**Volume per atom and density for a set of crystals of space group P4/mmm**

Listed are 8 crystals of space group P4/mmm and their volume per atom and density. The calculations used PBE+D3(BJ) and were carried out in VASP. The mean atomic mass is given for reference. It is derived from the formula, not computed.

| crystal | volume per atom (Å³) | density (g/cm³) | mean atomic mass (u) |
|---|---|---|---|
| PCS4 | 15.59 | 3.04 | 29 |
| H2SeBr | 14.00 | 4.77 | 40 |
| MgGe4 | 19.77 | 5.29 | 63 |
| Br | 29.99 | 4.42 | 80 |
| KGe2 | 36.02 | 2.83 | 61 |
| NaBi | 27.20 | 7.08 | 116 |
| PN | 9.29 | 4.02 | 22 |
| Rb2As | 46.08 | 2.95 | 82 |

Among these crystals, Rb2As has the largest volume per atom (46.08 Å³) and PN the smallest volume per atom (9.29 Å³). As a rule here, the volume per atom is larger in crystals whose mean atomic mass is higher. Not every crystal fits. NaBi has the higher mean atomic mass (116 u, against 61 u for KGe2) but the smaller volume per atom (27.20 Å³, against 36.02 Å³).